Below are 9 selenium vacancies with their maximum gap near the Fermi level, maximum shift of a host atom and outward shift of the neighbours. The values come from calculations with GFN1-xTB, run in tblite.

| crystal | crystal structure | defect | max. gap near the Fermi level (eV) | max. shift of a host atom (Å) | mean outward shift of neighbours (Å) |
|---|---|---|---|---|---|
| WSe2 | P6_3/mmc | Se vacancy, −4.5% biaxial strain in the (0001) plane, cell of 23 atoms | 0.25 | 0.09 | -0.06 |
| WMoSe2S2 | P3m1 | Se vacancy (next to 3 W), cell of 23 atoms | 0.22 | 0.10 | -0.08 |
| WSeS | Pm | Se vacancy (site 4 of 4), cell of 23 atoms | 0.29 | 0.12 | -0.07 |
| W2Mo2Se5S3 | Pm | Se vacancy (site 2 of 5), cell of 23 atoms | 0.52 | 0.17 | -0.11 |
| W4Se7S | P3m1 | Se vacancy (site 2 of 7), cell of 35 atoms | 0.60 | 0.18 | -0.14 |
| W3MoSe6S2 | P3m1 | Se vacancy (site 3 of 6), cell of 35 atoms | 0.41 | 0.18 | -0.14 |
| WMo3Se8 | P-6m2 | Se vacancy (site 1 of 4), cell of 35 atoms | 0.50 | 0.22 | -0.18 |
| PtSeS | – | Se vacancy, sheet, cell of 35 atoms | 0.73 | 0.28 | -0.19 |
| ZrSe2 | Pca2_1 | Se vacancy (3-fold site), cell of 23 atoms | 0.55 | 0.29 | 0.12 |

The maximum shift of a host atom and the maximum gap near the Fermi level tend to rise together. A larger maximum shift of a host atom mostly goes with a larger maximum gap near the Fermi level. The Se vacancy in W3MoSe6S2 is an exception. Its maximum shift of a host atom is larger than that of the Se vacancy in W2Mo2Se5S3 (0.18 Å against 0.17 Å). But its maximum gap near the Fermi level is smaller: 0.41 eV against 0.52 eV. The maximum gap near the Fermi level ranges from 0.22 eV for the Se vacancy in WMoSe2S2 to 0.73 eV for the Se vacancy in PtSeS.